Computed band gaps across crystals that contain cadmium

For 16 crystals that contain cadmium, the band gaps were calculated in FLEUR at the PBE level and are listed below. Structures used here had been relaxed beforehand with r2SCAN. Mean atomic masses were derived from the formulas, not obtained from the calculations.

```json
[
  {"crystal": "CsCdF3", "structure": "cubic perovskite", "mean atomic mass (u)": 60.5, "band gap (eV)": 3.37},
  {"crystal": "CdBiS2Br", "structure": "C2/m", "mean atomic mass (u)": 93.1, "band gap (eV)": 1.77},
  {"crystal": "CdS", "structure": "zinc blende", "mean atomic mass (u)": 72.2, "band gap (eV)": 1.10},
  {"crystal": "Zn2CdTe3", "structure": "C222_1", "mean atomic mass (u)": 104.3, "band gap (eV)": 0.97},
  {"crystal": "CsCdBr3", "structure": "cubic perovskite", "mean atomic mass (u)": 97.0, "band gap (eV)": 0.78},
  {"crystal": "CdSnO2", "structure": "P2_1/m", "mean atomic mass (u)": 65.8, "band gap (eV)": 0.59},
  {"crystal": "ZnCd2Te2Se", "structure": "Imm2", "mean atomic mass (u)": 104.1, "band gap (eV)": 0.56},
  {"crystal": "Cd3HgSe2S2", "structure": "P3m1", "mean atomic mass (u)": 95.0, "band gap (eV)": 0.26},
  {"crystal": "CdPbTe2", "structure": "I4/mcm", "mean atomic mass (u)": 143.7, "band gap (eV)": 0.23},
  {"crystal": "Zn2CdSb2", "structure": "P-3m1", "mean atomic mass (u)": 97.3, "band gap (eV)": 0.00},
  {"crystal": "Mg3Cd3As4", "structure": "P-43m", "mean atomic mass (u)": 71.0, "band gap (eV)": 0.00},
  {"crystal": "CdSnSb2", "structure": "I-42d", "mean atomic mass (u)": 118.7, "band gap (eV)": 0.00},
  {"crystal": "MgCdAg2", "structure": "Heusler", "mean atomic mass (u)": 88.1, "band gap (eV)": 0.00},
  {"crystal": "SrCd2Si2", "structure": "P-3m1", "mean atomic mass (u)": 73.7, "band gap (eV)": 0.00},
  {"crystal": "Ti2CdC", "structure": "P6_3/mmc", "mean atomic mass (u)": 55.0, "band gap (eV)": 0.00},
  {"crystal": "CdSiSbN", "structure": "P3m1", "mean atomic mass (u)": 69.1, "band gap (eV)": 0.00}
]
```

Across these crystals, mean atomic mass shows no clear dependence on band gap.